Fermi velocity, density, mean nearest-neighbour distance and density of states near the Fermi level for a set of crystals of space group R3m that contain nitrogen

All the values in the table below come from calculations, not measurements: LDA in CP2K was used to work out the Fermi velocity, density, mean nearest-neighbour distance and density of states near the Fermi level of 6 crystals of space group R3m that contain nitrogen.

```
crystal  mean Fermi velocity (×10⁵ m/s)  density (g/cm³)  mean nearest-neighbour distance (Å)  DOS within 0.2 eV of the Fermi level (states/eV per atom)
CrCuIN                             2.58             6.37                               2.0940                                                        0.5
TiN                                2.85             5.59                               2.0650                                                        0.2
In2AsN                             3.87             6.33                               2.2779                                                        0.2
BSbN2                              5.18             6.32                               1.7221                                                        0.2
In2SbN                             5.20             6.56                               2.3295                                                        0.3
AlTlPN                             5.84             6.84                               2.1598                                                        0.4
```

There is a tendency here: the larger the mean nearest-neighbour distance, the higher the density. It does not hold for every pair. Not every pair follows this. The density of TiN (5.59 g/cm³) is lower than that of BSbN2 (6.32 g/cm³), even though TiN has a larger mean nearest-neighbour distance, 2.0650 Å against 1.7221 Å. The mean nearest-neighbour distance ranges from 1.7221 Å for BSbN2 up to 2.3295 Å for In2SbN.

Keep in mind that volumes from LDA tend to be a little smaller than measured, which makes the densities slightly too high.